We tabulate the density, effective electron mass, elastic constant C11 and mean nearest-neighbour distance for 6 crystals that contain tellurium. Every entry was calculated. The method is WC, and the program is SIESTA.

\begin{tabular}{lrrrrr}
\hline
crystal & structure & density (g/cm³) & electron mass (mₑ) & C11 (GPa) & mean nearest-neighbour distance (Å) \\
\hline
MgHgTe2 & P3m1 & 5.720 & 0.1 & 55 & 2.822 \\
Hg3PbTe4 & P-43m & 7.477 & 0.2 & 56 & 2.849 \\
Mg2TeSe & R3m & 3.502 & 0.2 & 63 & 2.648 \\
Mg2HgTe2Se & P3m1 & 5.061 & 0.1 & 65 & 2.726 \\
Zn2TeSe & R3m & 5.426 & 0.1 & 92 & 2.509 \\
ZrRuTe & half-Heusler & 8.525 & 0.4 & 246 & 2.725 \\
\hline
\end{tabular}

The elastic constant C11 ranges from 55 GPa to 246 GPa. The low end is MgHgTe2. The high end is ZrRuTe. Crystals with a larger mean nearest-neighbour distance mostly have a lower elastic constant C11. This is a tendency, not a strict rule. Compare Hg3PbTe4 with MgHgTe2. The mean nearest-neighbour distance is larger for Hg3PbTe4, at 2.849 Å against 2.822 Å. The elastic constant C11 of Hg3PbTe4, 56 GPa, is nevertheless higher than that of MgHgTe2, 55 GPa. Split the table by whether the crystals contain mercury. The 3 that do have a mean elastic constant C11 of 59 GPa. The rest have 134 GPa.